**Poisson's ratio and estimated Vickers hardness across crystals that contain phosphorus**

The values in this table are Poisson's ratio and estimated Vickers hardness for 11 crystals that contain phosphorus, calculated in SIESTA 5.4.2 at the LDA level.

| crystal | Poisson's ratio | estimated Vickers hardness (GPa) |
|---|---|---|
| In4SbP3 (P-43m) | 0.3070 | 4.1 |
| In2AsP (R3m) | 0.2941 | 4.6 |
| AlIn2P3 (I-4m2) | 0.2848 | 5.7 |
| AlGaPN (Pmm2) | 0.2727 | 10.0 |
| GaInP2 (R3m) | 0.2688 | 6.2 |
| GaInP2 (P-4m2) | 0.2680 | 6.4 |
| Al4As3P (P-43m) | 0.2677 | 6.5 |
| Ga2InAs2P (P3m1) | 0.2671 | 5.9 |
| AlGaSbP (Pmm2) | 0.2618 | 5.8 |
| Ga4SbP3 (Amm2) | 0.2466 | 7.0 |
| BP (wurtzite) | 0.1403 | 24.5 |

- Crystals with a higher Poisson's ratio tend to have a lower estimated Vickers hardness, though this is a tendency rather than a strict rule.
- AlGaPN goes against this. Its Poisson's ratio is higher than that of AlGaSbP (0.2727 against 0.2618), yet its estimated Vickers hardness is higher (10.0 GPa against 5.8 GPa).
- Splitting the table helps here: the 6 crystals that contain indium average 0.2816 in Poisson's ratio, the others 0.2378.